The table lists the density and volume per atom of 10 crystals of space group P4/nmm, which we calculate with r2SCAN in VASP.

```
crystal     density (g/cm³)  volume per atom (Å³)
ThBrN                   8.1                 22.33
PbHCl                   7.0                 19.30
LiFeSb                  5.8                 17.76
BaSrZrTiO6              5.7                 13.42
CsCdP                   5.1                 30.08
SrBrF                   4.7                 21.97
SrHBr                   4.3                 21.83
TiS                     4.1                 16.23
LiAlGe                  3.3                 18.14
NaAlGe                  3.2                 21.01
```

We find no clear link between the volume per atom and the density in this set. The study obtains each density as mean atomic mass over volume per atom, taking the mass in u and the volume in Å³ and converting to g/cm³ with a factor of 1.6605. ThBrN and SrBrF have nearly the same volume per atom (22.33 Å³ and 21.97 Å³) but clearly different values of the density (8.1 g/cm³ and 4.7 g/cm³).